Crystals that contain carbon, with calculated Poisson's ratio, elastic constant C33, maximum zone-centre phonon frequency without LO shift and mean nearest-neighbour distance

This table gives the Poisson's ratio, elastic constant C33, maximum zone-centre phonon frequency without LO shift and mean nearest-neighbour distance of 9 crystals that contain carbon. The values come from LDA calculations run in the unnamed plane-wave code.

| crystal | structure | Poisson's ratio | C33 (GPa) | max. phonon at Γ, no LO shift (cm⁻¹) | mean nearest-neighbour distance (Å) |
|---|---|---|---|---|---|
| Na2PdC2 | P-3m1 | 0.3139 | 418 | 1878.35 | 1.9203 |
| TiSiC2 | P3m1 | 0.3273 | 380 | 836.66 | 1.9179 |
| K2PdC2 | P-3m1 | 0.3166 | 314 | 1863.83 | 2.0608 |
| Rb2PdC2 | P-3m1 | 0.3235 | 281 | 1859.08 | 2.1181 |
| Cs2PdC2 | P-3m1 | 0.3347 | 252 | 1861.66 | 2.1782 |
| Si2Ge3C | I-4m2 | 0.2338 | 180 | 547.75 | 2.2145 |
| Si2Sn3C | I-4m2 | 0.2747 | 122 | 469.97 | 2.4066 |
| Tl4C3 | R-3m | 0.3247 | 118 | 453.84 | 2.2835 |
| Si2Pb3C | I-4m2 | 0.3089 | 86 | 426.68 | 2.4945 |

- Among these crystals, the elastic constant C33 is highest for Na2PdC2 (418 GPa). It is lowest for Si2Pb3C (86 GPa).
- The elastic constant C33 and the mean nearest-neighbour distance tend to move in opposite directions. Where the elastic constant C33 is higher, the mean nearest-neighbour distance is mostly smaller.
- Against the trend, the mean nearest-neighbour distance of Na2PdC2 is larger than that of TiSiC2, at 1.9203 Å against 1.9179 Å. This holds although the elastic constant C33 of Na2PdC2 is higher, at 418 GPa against 380 GPa.
- The 4 crystals that contain palladium have a mean elastic constant C33 of 316 GPa. The other crystals have a mean of 177 GPa.
- Consider the series Na2PdC2 418 GPa, K2PdC2 314 GPa, Rb2PdC2 281 GPa, Cs2PdC2 252 GPa. One element moves down its group, and the elastic constant C33 falls at every step.